The values in the following table are minimum direct gap, density, effective hole mass and effective electron mass for 11 crystals that contain indium, all computed with r2SCAN in the unnamed code.

| crystal | structure | minimum direct gap (eV) | density (g/cm³) | hole mass (mₑ) | electron mass (mₑ) |
|---|---|---|---|---|---|
| LaLuIn2O6 | I-42m | 2.86 | 7.9 | 0.8 | 0.34 |
| ScInN2 | P4/nmm | 1.01 | 6.5 | 0.5 | 0.35 |
| In2Si2O7 | Fd-3m | 3.16 | 6.3 | 1.6 | 0.31 |
| YSc4InN6 | C2 | 1.84 | 5.3 | 0.5 | 0.36 |
| Ga2In3As2P3 | Imm2 | 0.79 | 4.9 | 0.1 | 0.06 |
| GaIn2AsP2 | Cc | 0.97 | 4.9 | 0.2 | 0.07 |
| GaIn5P6 | P31m | 1.18 | 4.6 | 0.2 | 0.09 |
| Sc3InN4 | P-6m2 | 1.71 | 4.6 | 0.3 | 0.28 |
| Ga2InP3 | I-4m2 | 1.62 | 4.4 | 0.2 | 0.13 |
| In2ICl | P4/mmm | 1.04 | 4.2 | 0.2 | 0.37 |
| ScInS2 | P6_3/mmc | 1.61 | 4.1 | 0.3 | 0.41 |

In most pairs of crystals, the one with the larger effective hole mass also has the larger minimum direct gap. For ScInN2 and Ga2InP3 the order is different: ScInN2 has the larger effective hole mass (0.5 mₑ versus 0.2 mₑ), while its minimum direct gap (1.01 eV) is smaller than that of Ga2InP3 (1.62 eV). Averaged over the 4 crystals that contain gallium, the minimum direct gap is 1.14 eV. For the rest it is 1.89 eV. In2Si2O7 has the largest minimum direct gap here, at 3.16 eV, and Ga2In3As2P3 the smallest, at 0.79 eV.